Calculated volume per atom, band gap and density of crystals of space group Amm2

The table lists the volume per atom, band gap and density of 9 crystals of space group Amm2, calculated with PW91 in SIESTA 5.4.2. The formula alone fixes the mean atomic mass, so this column is not a calculated result.

```json
[
  {"crystal": "Ca2Ti2SO5", "volume per atom (Å³)": 14.33, "mean atomic mass (u)": 29, "band gap (eV)": 1.861, "density (g/cm³)": 3.34},
  {"crystal": "NaNbO3", "volume per atom (Å³)": 12.74, "mean atomic mass (u)": 33, "band gap (eV)": 1.891, "density (g/cm³)": 4.27},
  {"crystal": "RbNbO3", "volume per atom (Å³)": 14.11, "mean atomic mass (u)": 45, "band gap (eV)": 2.217, "density (g/cm³)": 5.33},
  {"crystal": "Sr3ZrHfSnO9", "volume per atom (Å³)": 14.32, "mean atomic mass (u)": 53, "band gap (eV)": 3.408, "density (g/cm³)": 6.15},
  {"crystal": "Ba2HfTiO6", "volume per atom (Å³)": 14.20, "mean atomic mass (u)": 60, "band gap (eV)": 2.791, "density (g/cm³)": 6.98},
  {"crystal": "Ti2Pb2SO5", "volume per atom (Å³)": 15.86, "mean atomic mass (u)": 62, "band gap (eV)": 1.722, "density (g/cm³)": 6.51},
  {"crystal": "Na4Au2SeC", "volume per atom (Å³)": 21.22, "mean atomic mass (u)": 72, "band gap (eV)": 0.000, "density (g/cm³)": 5.64},
  {"crystal": "YTaPb2O6", "volume per atom (Å³)": 16.02, "mean atomic mass (u)": 78, "band gap (eV)": 2.747, "density (g/cm³)": 8.09},
  {"crystal": "Cs2Pb2Br3Cl3", "volume per atom (Å³)": 37.51, "mean atomic mass (u)": 103, "band gap (eV)": 1.956, "density (g/cm³)": 4.54}
]
```

Where the mean atomic mass is higher, the volume per atom is mostly larger too. RbNbO3 departs from this tendency: its mean atomic mass is higher than that of Ca2Ti2SO5 (45 u against 29 u), yet its volume per atom is smaller (14.11 Å³ against 14.33 Å³). Averaged over the 3 crystals that contain lead, the volume per atom is 23.13 Å³, compared with 15.15 Å³ for the rest.

Band gaps calculated with PW91 are usually smaller than measured ones. These results do not establish that every crystal listed can be synthesised. Some are known only as calculated structures.